**Survey of point defects in crystals that contain tantalum: density of states near the Fermi level and defect formation energy**

For 10 point defects in crystals that contain tantalum, the density of states near the Fermi level and defect formation energy were calculated with PBEsol, using VASP. The table collects the results.

| crystal | crystal structure | defect | DOS within 0.4 eV of the Fermi level (states/eV per atom) | defect formation energy (eV) |
|---|---|---|---|---|
| Zr3TaC4 | R-3m | Zr vacancy (site 2 of 2), cell of 31 atoms | 0.3 | 9.2 |
| TaCrO4 | Cmmm | Ta vacancy, cell of 23 atoms | 0.3 | 8.4 |
| TaNbN2 | P-6m2 | Nb vacancy, cell of 35 atoms | 0.2 | 3.9 |
| TaVN | P4/nmm | Ta vacancy, cell of 23 atoms | 0.6 | 3.0 |
| TaNbCo4 | F-43m | Ta vacancy, cell of 23 atoms | 1.4 | 2.6 |
| TaW2C3 | P-6m2 | Ta-on-W antisite, cell of 24 atoms | 0.4 | 0.1 |
| TaNbS2F4 | P4/mmm | Nb-on-Ta antisite, cell of 32 atoms | 0.5 | -0.2 |
| HfTaC2 | R-3m | Hf-on-Ta antisite, cell of 28 atoms | 0.3 | -0.7 |
| TaNbAsP | Cm | P-on-As antisite (next to 2 Nb and 4 Ta), cell of 24 atoms | 0.2 | -0.8 |
| TaNbIn2N4 | P-6m2 | In vacancy, cell of 31 atoms | 0.3 | -1.1 |

No clear connection between the defect formation energy and the density of states near the Fermi level appears among these crystals. The defect formation energy ranges from -1.1 eV for the In vacancy in TaNbIn2N4 to 9.2 eV for the Zr vacancy in Zr3TaC4. Neutral defects only. The reference for exchanged atoms is the pure elements.